### Crystals that contain fluorine: mean nearest-neighbour distance and density

For this table we took 7 crystals that contain fluorine and ran r2SCAN+D3(BJ) calculations in the unnamed code to get their mean nearest-neighbour distance and density. The mean atomic mass was simply worked out from each formula and was not part of the calculated results.

\begin{tabular}{lrrrr}
\hline
crystal & structure & mean nearest-neighbour distance (Å) & density (g/cm³) & mean atomic mass (u) \\
\hline
H2C11OF4 & P-1 & 1.28 & 1.987 & 13 \\
CF4 & C2/c & 1.32 & 2.312 & 18 \\
Li6Si2SnF18 & P3 & 1.81 & 3.431 & 21 \\
Li6SiSn2F18 & P3 & 1.88 & 3.779 & 24 \\
Li2NbF6 & P-31m & 1.99 & 3.870 & 25 \\
Li2SnF6 & P321 & 1.95 & 4.107 & 27 \\
Li2HfF6 & P-31m & 1.99 & 5.276 & 34 \\
\hline
\end{tabular}

Of all the crystals, Li2HfF6 had the highest density, 5.276 g/cm³, and H2C11OF4 had the lowest density, 1.987 g/cm³. The ranking by mean atomic mass matched the ranking by density exactly.